**Band gaps for crystals that contain oxygen**

We calculated the band gaps for 11 crystals that contain oxygen with r2SCAN in VASP, and the results are listed below. The crystal structures themselves come from an earlier relaxation with PBE, a separate method. The mean atomic mass only depends on which atoms are in the formula, so it is not part of the calculated results.

```
crystal    structure  band gap (eV)  mean atomic mass (u)
PtSO            Cmmm           0.00                  81.0
ScMnAu2O4      P-3m1           0.00                  69.7
YNbSe2O2       P-4m2           0.17                  62.0
Sr2TiPbO6       I4/m           1.92                  52.6
Ba2ZrVO6      P4/mmm           0.00                  51.3
TaNbO5          Imma           2.21                  50.6
ZrHfTi2O8      P-4m2           2.73                  41.1
LuScAl2O6       Pmma           4.22                  37.0
ScGa3O6           R3           3.67                  35.0
Si3SnO8           C2           4.04                  27.6
MnFeP2O6          R3           1.39                  26.9
```

The mean atomic mass and the band gap tend to move in opposite directions: where the mean atomic mass is higher, the band gap is mostly smaller. The trend is not followed by ZrHfTi2O8 and MnFeP2O6. The mean atomic mass of ZrHfTi2O8 is higher (41.1 u, against 26.9 u for MnFeP2O6), while the band gap of ZrHfTi2O8, at 2.73 eV, is larger than the 1.39 eV of MnFeP2O6. YNbSe2O2 and Ba2ZrVO6 are another exception: YNbSe2O2 has the higher mean atomic mass (62.0 u against 51.3 u), yet its band gap is larger than that of Ba2ZrVO6 (0.17 eV against 0.00 eV).